**A table of sheets that contain phosphorus and their density of states near the Fermi level and net spin moment per atom**

We calculated the density of states near the Fermi level and net spin moment per atom for 6 sheets that contain phosphorus with LDA in CP2K 2026.2, and the results are listed below.

| crystal | form | DOS within 0.2 eV of the Fermi level (states/eV per atom) | net moment per atom (μB) |
|---|---|---|---|
| CaNiPI | 2 layers | 0.83 | 0.00 |
| MnFePBr | single layer | 0.66 | 0.97 |
| CdFePBr | single layer | 0.52 | 0.77 |
| ZnFePBr | single layer | 0.50 | 0.73 |
| ZrMnPTe2 | single layer | 0.45 | 0.34 |
| MnPSe3 | single layer | 0.41 | 0.90 |

The highest density of states near the Fermi level belongs to CaNiPI (0.83 states/eV per atom), and the lowest to MnPSe3 (0.41 states/eV per atom). Knowing the density of states near the Fermi level of a crystal here does not tell you much about its net spin moment per atom.